Band gaps for crystals that contain scandium

For 10 crystals that contain scandium I ran revPBE calculations in GPAW 26.7.0. The table gives the resulting band gaps. All structures had been relaxed with PBEsol first. The mean atomic mass follows from the formula alone.

| crystal | band gap (eV) | mean atomic mass (u) |
|---|---|---|
| ScTlSe2 (R-3m) | 0.4 | 101.82 |
| ScIn3 (Cu3Au type) | 0.0 | 97.35 |
| ScV3As5 (P-62m) | 0.0 | 63.60 |
| ScCdSbS4 (I-4) | 1.0 | 58.20 |
| LaScTa2O8 (I-4) | 3.9 | 56.15 |
| ScIn3N4 (Pm) | 0.8 | 55.68 |
| YScInN3 (I4mm) | 0.6 | 48.45 |
| LaScNb2O8 (I-4) | 3.5 | 41.47 |
| ScInSi2O7 (C2/c) | 3.6 | 29.81 |
| ScAl2BN4 (P-42m) | 2.3 | 20.72 |

Averaged over the 3 crystals that contain oxygen, the band gap is 3.7 eV. For the others it is 0.7 eV. The band gap and the mean atomic mass tend to move in opposite directions here. Compare LaScTa2O8 and ScAl2BN4. The band gap of LaScTa2O8 is larger (3.9 eV against 2.3 eV), but its mean atomic mass, 56.15 u, is higher than that of ScAl2BN4, 20.72 u.